Point defects in crystals that contain arsenic: distance to the site's neighbours and change in volume per atom

This table gives distance to the site's neighbours and change in volume per atom for 7 point defects in crystals that contain arsenic. None of these values are measured. They come from PBEsol calculations carried out in Quantum ESPRESSO 7.5.

| crystal | crystal structure | defect | mean distance to neighbours (Å) | change in volume (%) |
|---|---|---|---|---|
| Mg10InAs | Amm2 | 10% Cd | 3.103 | -1.04 |
| InAs | I-4m2 | 25% Cd, −1.5% biaxial strain in the (001) plane | 2.613 | -0.19 |
| PtAs2 | Pa-3 | 6.25% S | 2.458 | -0.05 |
| GaIn2As3 | I-4m2 | 25% Sn | 2.662 | 2.43 |
| AlGa2As2N | I-4m2 | Pb-doped, cell of 30 atoms | 2.504 | 2.97 |
| InBAsN | P3m1 | 25% S | 1.934 | 7.40 |
| BAsC2 | Pmm2 | 25% O, +1% biaxial strain in the (100) plane | 2.195 | 11.81 |

Looking at the change in volume per atom column, the largest value is 11.81 % for BAsC2 with 25% O and the smallest is -1.04 % for Mg10InAs with 10% Cd. The distance to the site's neighbours and the change in volume per atom tend to move in opposite directions here: a larger distance to the site's neighbours usually comes with a smaller change in volume per atom. GaIn2As3 with 25% Sn and InAs with 25% Cd go against this trend. GaIn2As3 with 25% Sn has the larger distance to the site's neighbours of the two (2.662 Å against 2.613 Å), yet its change in volume per atom (2.43 %) is larger than that of InAs with 25% Cd (-0.19 %).